This table lists the density of states near the Fermi level and work function of 9 films that contain palladium. All values were calculated with LDA in GPAW 26.7.0. The crystal structures were relaxed beforehand with a different method, PBE.

| crystal | crystal structure | film | DOS within 0.2 eV of the Fermi level (states/eV per atom) | work function (eV) |
|---|---|---|---|---|
| CoPdO2(11-20) | R-3m | 5.7 Å | 0.769 | 5.145 |
| AuPd(100) | P4/nmm | 7.2 Å | 0.971 | 5.382 |
| CoPd(111) | – | 8 Å, Pd at the surface | 0.942 | 5.466 |
| PdPtSiGe(100) | Pmn2_1 | 5.4 Å | 0.447 | 4.888 |
| FeCoPd(0001) | – | 12 Å, Pd at the surface | 0.923 | 5.257 |
| PdSbTe(001) | P2_13 | 10.0 Å | 0.428 | 4.867 |
| TiAlPdAs(100) | Pmn2_1 | 3.6 Å | 0.785 | 4.424 |
| PdTe(11-20) | NiAs type | 10.5 Å | 0.567 | 5.050 |
| SrZnPdSi2(100) | I-4m2 | 6.4 Å | 0.418 | 4.059 |

CoPd(111) has the largest work function in the table, at 5.466 eV. The smallest work function belongs to SrZnPdSi2(100), at 4.059 eV. As a rule, the density of states near the Fermi level is higher where the work function is larger. This is a tendency, not a strict law. Compare PdPtSiGe(100) with TiAlPdAs(100). Although PdPtSiGe(100) has the larger work function (4.888 eV, against 4.424 eV), its density of states near the Fermi level of 0.447 states/eV per atom is lower than the 0.785 states/eV per atom of TiAlPdAs(100). Of the crystals in the table, 3 contain cobalt. Their work function averages 5.289 eV, while the other crystals average 4.778 eV.